Listed are 11 crystals of space group C2/m with their formation energy, mean nearest-neighbour distance and minimum direct gap, each calculated with r2SCAN in VASP 6.6.1.

| crystal | formation energy (eV/atom) | mean nearest-neighbour distance (Å) | minimum direct gap (eV) |
|---|---|---|---|
| CaC2 | -0.2168 | 1.691 | 3.1 |
| Pb2SO5 | -1.5710 | 1.789 | 3.7 |
| NbCuO3 | -2.1945 | 1.842 | 1.3 |
| Sc2Sn2O7 | -2.6318 | 1.972 | 3.6 |
| ZrTiS4 | -1.5112 | 2.406 | 1.1 |
| Zr2HfTiS8 | -1.7222 | 2.494 | 0.4 |
| InCdS2Br | -0.8594 | 2.640 | 1.9 |
| Mg4Te2SeS | -1.2126 | 2.758 | 1.0 |
| SnPb5S6 | -0.6269 | 2.949 | 0.4 |
| K5Br2Cl3 | -2.1613 | 3.177 | 5.3 |
| Tl6Br5Cl | -1.0770 | 3.403 | 2.3 |

The values of mean nearest-neighbour distance and minimum direct gap in the table appear unrelated. The mean nearest-neighbour distance ranges from 1.691 Å for CaC2 to 3.403 Å for Tl6Br5Cl.